### Density and effective hole mass across crystals that contain selenium

We report density and effective hole mass of 19 crystals that contain selenium, all computed with r2SCAN using VASP.

```
crystal         structure  density (g/cm³)  hole mass (mₑ)
CsKCdSe2            P-4m2             4.13             1.3
Rb4B4Se9S3             P1             3.70             1.2
Mg5TeSeS3              Cm             3.54             0.9
Zn2Pb3Se2S3            Cm             6.14             0.8
Mg3CdSe2S2             Pm             3.38             0.7
SrIn2Se4             Cccm             5.03             0.7
Mg3Zn2Cd5Se4S6         P1             4.31             0.7
Na6ZnSe3S          P6_3mc             3.04             0.7
SiSn3Se7S              P1             4.38             0.6
MgPbSe2            P6_3mc             5.05             0.6
Ba4Y2ScAlSe10          Cm             4.95             0.5
LiGa2CuSe4            I-4             4.86             0.5
SrSe            CsCl type             5.01             0.4
In2CdSe4              I-4             5.31             0.3
Zn6Te4SeS              P3             5.41             0.3
Zn2Cd3Se5             R3m             5.44             0.3
GaIn3Hg2Se8            C2             5.96             0.3
Pb6Te3SeS2             Cm             7.81             0.2
Cd4HgTeSe4             Cm             6.01             0.2
```

Density and effective hole mass tend to move in opposite directions across the table. Compared with SrSe, Zn2Pb3Se2S3 has a higher density, 6.14 g/cm³ against 5.01 g/cm³, but a larger effective hole mass, 0.8 mₑ against 0.4 mₑ. Likewise, the higher density of CsKCdSe2 relative to Na6ZnSe3S (4.13 g/cm³ vs. 3.04 g/cm³) coincides with a larger effective hole mass (1.3 mₑ vs. 0.7 mₑ). Extremes of density: Pb6Te3SeS2 at 7.81 g/cm³ and Na6ZnSe3S at 3.04 g/cm³.